Minimum direct gap, maximum zone-centre phonon frequency without LO shift and effective electron mass for a set of crystals of two elements

For this exercise I calculated the minimum direct gap, maximum zone-centre phonon frequency without LO shift and effective electron mass of 11 crystals of two elements with MS2, running GPAW, and collected the results in the table below. The formula alone fixes the mean atomic mass, so this column does not depend on the calculations.

| crystal | structure | minimum direct gap (eV) | max. phonon at Γ, no LO shift (cm⁻¹) | mean atomic mass (u) | electron mass (mₑ) |
|---|---|---|---|---|---|
| TlI | CsCl type | 2.08 | 27.86 | 165.6 | 0.29 |
| TlCl | CsCl type | 2.09 | 50.72 | 119.9 | 0.23 |
| CdTe | zinc blende | 1.02 | 138.50 | 120.0 | 0.08 |
| CdSe | zinc blende | 0.92 | 163.71 | 95.7 | 0.09 |
| NaCl | rock salt | 5.96 | 174.50 | 29.2 | 0.41 |
| ZnTe | zinc blende | 1.61 | 182.03 | 96.5 | 0.10 |
| ZnSe | zinc blende | 1.68 | 208.47 | 72.2 | 0.12 |
| SiSn | zinc blende | 1.33 | 358.75 | 73.4 | 0.27 |
| GaP | zinc blende | 2.27 | 373.86 | 50.3 | 0.33 |
| SiGe | zinc blende | 2.52 | 428.64 | 50.4 | 0.27 |
| SiC | wurtzite | 4.39 | 844.90 | 20.0 | 0.36 |

- The largest minimum direct gap in the table belongs to NaCl (5.96 eV), the smallest to CdSe (0.92 eV).
- A larger effective electron mass tends to come with a larger minimum direct gap here, although the pattern is not strict.
- Among the exceptions I count SiSn and ZnSe. Here the crystal with the larger effective electron mass, SiSn (0.27 mₑ against 0.12 mₑ), has the smaller minimum direct gap (1.33 eV against 1.68 eV).
- A mean minimum direct gap of 1.62 eV holds for the 7 crystals that have the zinc-blende structure, and one of 3.63 eV for all others.